# Calculated values of elastic constant C13, elastic constant C44, elastic constant C12 and formation energy for crystals that contain aluminium

In the following table you will find 13 crystals that contain aluminium together with their elastic constant C13, elastic constant C44, elastic constant C12 and formation energy. All of these numbers were calculated with SevenNet-0 in SevenNet.

```
crystal	structure	C13 (GPa)	C44 (GPa)	C12 (GPa)	formation energy (eV/atom)
AlCu4Si	P-6m2	87.5	1.0	139	-0.0921
Al4Sb3As	R3m	36.9	17.6	38	-0.2445
Al5CuIr	P-6m2	90.6	26.0	100	-0.2838
AlGa4SbAs4	R3m	33.5	18.5	38	-0.3236
AlGa3In2N6	P3m1	99.2	59.6	120	-0.4051
TaAlCo2	P4/mmm	171.0	40.4	157	-0.4120
Al4Ni5Cu3	P3m1	105.7	27.3	132	-0.4311
Al6Co2Ni	P-3m1	105.6	45.1	103	-0.4515
Sc4Al2CuIr	R-3m	71.0	20.3	76	-0.5632
ThAlRh	P-62m	115.1	18.8	104	-0.9444
Sc3Al2InN6	P3m1	118.8	53.4	107	-1.2406
LaAlO3	R-3c	94.6	85.3	164	-3.3441
Sc3AlO6	R3	115.8	88.9	149	-3.4084
```

A higher formation energy usually goes with a lower elastic constant C44 here. Compare AlGa3In2N6 with ThAlRh. Although AlGa3In2N6 has the higher formation energy, -0.4051 eV/atom against -0.9444 eV/atom, its elastic constant C44 of 59.6 GPa is higher than that of ThAlRh, 18.8 GPa. Of all the crystals here, AlCu4Si has the highest formation energy (-0.0921 eV/atom), while Sc3AlO6 has the lowest (-3.4084 eV/atom).